For each of 17 point defects in crystals that contain aluminium, the table records the distance to the site's neighbours and change in volume per atom as calculated with PET-OMAD-S+D3(BJ) in UPET 0.3.1.

| crystal | crystal structure | defect | mean distance to neighbours (Å) | change in volume (%) |
|---|---|---|---|---|
| MgAl2O4 | spinel | 12.5% Se | 2.348 | 11.19 |
| AlGa2Sb3 | Pm | Pb-doped, cell of 24 atoms | 2.853 | 2.54 |
| LiAlO2 | P4_12_12 | 12.5% Mg | 1.981 | 2.30 |
| Al2AsP | Cm | 8.33% Cd | 2.524 | 1.54 |
| GaAlP2 | P3m1 | 12.5% Se | 2.485 | 1.50 |
| AlAgO2 | P6_3/mmc | 5.56% As | 2.075 | 1.46 |
| ScAlIn2N4 | Pm | 25% O | 2.151 | 1.30 |
| AlBPN | R3m | C-doped, cell of 28 atoms | 1.587 | 0.86 |
| AlGa3Sb2As2 | Pmm2 | 25% Ge | 2.419 | 0.28 |
| AlAs | wurtzite | 5.56% Zn | 2.414 | 0.07 |
| Al4Se3S | R3m | Ga-doped, cell of 32 atoms | 2.457 | −0.07 |
| AlGa2SbAs2 | P3m1 | 12.5% Zn | 2.499 | −0.57 |
| Al6Sb3As2P | P31m | 5.56% Se | 2.529 | −0.67 |
| Al2Te3 | R3 | 25% Mg | 2.810 | −0.97 |
| GaAlSb2 | P3m1 | Ge-doped, cell of 36 atoms | 2.432 | −1.07 |
| YSc2AlN4 | R3m | Zr-doped, cell of 32 atoms | 2.230 | −1.18 |
| AlIn5As2N4 | Cm | Si-doped, cell of 36 atoms | 1.845 | −2.78 |

No consistent connection between the change in volume per atom and the distance to the site's neighbours can be seen among these crystals. At one end of the range stands Pb-doped AlGa2Sb3, with a distance to the site's neighbours of 2.853 Å. At the other stands C-doped AlBPN, with 1.587 Å.